### Mean nearest-neighbour distance, density of states near the Fermi level and formation energy for a set of crystals of space group R32

With PBEsol in VASP 6.6.1, the mean nearest-neighbour distance, density of states near the Fermi level and formation energy were calculated for 11 crystals of space group R32. The table collects the results.

| crystal | mean nearest-neighbour distance (Å) | DOS within 0.2 eV of the Fermi level (states/eV per atom) | formation energy (eV/atom) |
|---|---|---|---|
| V2Al3As3 | 2.543 | 0.548 | −0.06 |
| CaHfFe2O6 | 1.962 | 0.488 | −2.23 |
| LaFe2PbO6 | 2.043 | 0.362 | −1.90 |
| SnSb5 | 3.182 | 0.553 | 0.16 |
| TiAl5 | 2.751 | 0.692 | −0.20 |
| Cu5Sn | 2.594 | 0.279 | 0.01 |
| IrRu5 | 2.637 | 0.819 | −0.04 |
| Mg5Au | 3.003 | 0.311 | −0.20 |
| Al5Mo | 2.711 | 0.261 | −0.24 |
| Ta3Nb3Ge2 | 2.630 | 1.216 | −0.26 |
| YAuO3 | 2.176 | 0.841 | −1.60 |

On the whole, formation energy follows mean nearest-neighbour distance: where the mean nearest-neighbour distance is larger, the formation energy tends to be higher. Against this tendency, TiAl5 has a larger mean nearest-neighbour distance than Cu5Sn (2.751 Å against 2.594 Å) but a lower formation energy (−0.20 eV/atom against 0.01 eV/atom). Likewise, Al5Mo has a larger mean nearest-neighbour distance than V2Al3As3 (2.711 Å and 2.543 Å, respectively), while its formation energy is lower than that of V2Al3As3 (−0.24 eV/atom against −0.06 eV/atom). The largest mean nearest-neighbour distance in the table belongs to SnSb5, at 3.182 Å, and the smallest to CaHfFe2O6, at 1.962 Å.